Calculated effective electron mass and band gap for crystals of space group Pc

We look at 6 crystals of space group Pc. Their effective electron mass and band gap were calculated with r2SCAN. The code was VASP. A caveat: calculations of this kind cannot tell us if every crystal here can be made. Some are known only on paper.

```
crystal     electron mass (mₑ)  band gap (eV)
Zn2SiGeAs4                0.28           0.93
Na2AlGaTe4                0.33           2.21
MgAs3P                    0.33           0.36
Zn2SiGeSb4                0.22           0.30
Zn2SiGeP4                 0.45           1.33
ZnCdSiGeO6                0.27           2.94
```

Zn2SiGeP4 has the largest effective electron mass, at 0.45 mₑ. Zn2SiGeSb4 has the smallest, at 0.22 mₑ. Sorting by band gap gives no clear order in effective electron mass. The two look unrelated in this set. Going down a group gives this series: Zn2SiGeP4 0.45 mₑ, Zn2SiGeAs4 0.28 mₑ, Zn2SiGeSb4 0.22 mₑ. Each step decreases the effective electron mass.